# Formation energy, volume per atom, Young's modulus and bulk modulus for a set of crystals of space group I4/mmm

Below are 9 crystals of space group I4/mmm with their formation energy, volume per atom, Young's modulus and bulk modulus, as calculated using UPET with PET-MAD-S 1.6.

```json
[
  {"crystal": "Lu2Sc2AsP3", "formation energy (eV/atom)": -1.737, "volume per atom (Å³)": 20.3, "Young's modulus (GPa)": 166.1, "bulk modulus (GPa)": 94},
  {"crystal": "Y2InN3", "formation energy (eV/atom)": -1.321, "volume per atom (Å³)": 14.1, "Young's modulus (GPa)": 263.4, "bulk modulus (GPa)": 157},
  {"crystal": "Sc3In2N5", "formation energy (eV/atom)": -1.286, "volume per atom (Å³)": 11.9, "Young's modulus (GPa)": 315.0, "bulk modulus (GPa)": 191},
  {"crystal": "Zr2TaC2N", "formation energy (eV/atom)": -1.145, "volume per atom (Å³)": 12.2, "Young's modulus (GPa)": 366.8, "bulk modulus (GPa)": 220},
  {"crystal": "Li2InPb", "formation energy (eV/atom)": -0.329, "volume per atom (Å³)": 20.8, "Young's modulus (GPa)": 39.0, "bulk modulus (GPa)": 35},
  {"crystal": "V3Pd2", "formation energy (eV/atom)": -0.224, "volume per atom (Å³)": 13.9, "Young's modulus (GPa)": 146.5, "bulk modulus (GPa)": 167},
  {"crystal": "ZnAg3Pt4", "formation energy (eV/atom)": -0.116, "volume per atom (Å³)": 15.7, "Young's modulus (GPa)": 132.5, "bulk modulus (GPa)": 161},
  {"crystal": "InAu8Pd4Bi3", "formation energy (eV/atom)": -0.090, "volume per atom (Å³)": 19.0, "Young's modulus (GPa)": 29.0, "bulk modulus (GPa)": 116},
  {"crystal": "Nb4WMo3", "formation energy (eV/atom)": -0.068, "volume per atom (Å³)": 16.9, "Young's modulus (GPa)": 157.5, "bulk modulus (GPa)": 150}
]
```

Bulk modulus and volume per atom tend to move in opposite directions here, with some exceptions. Compare Zr2TaC2N with Sc3In2N5. The bulk modulus of Zr2TaC2N is higher (220 GPa against 191 GPa), yet its volume per atom (12.2 Å³) is larger than that of Sc3In2N5 (11.9 Å³). Splitting the table, the 3 crystals that contain nitrogen average 12.7 Å³ in volume per atom, while the remaining ones average 17.8 Å³.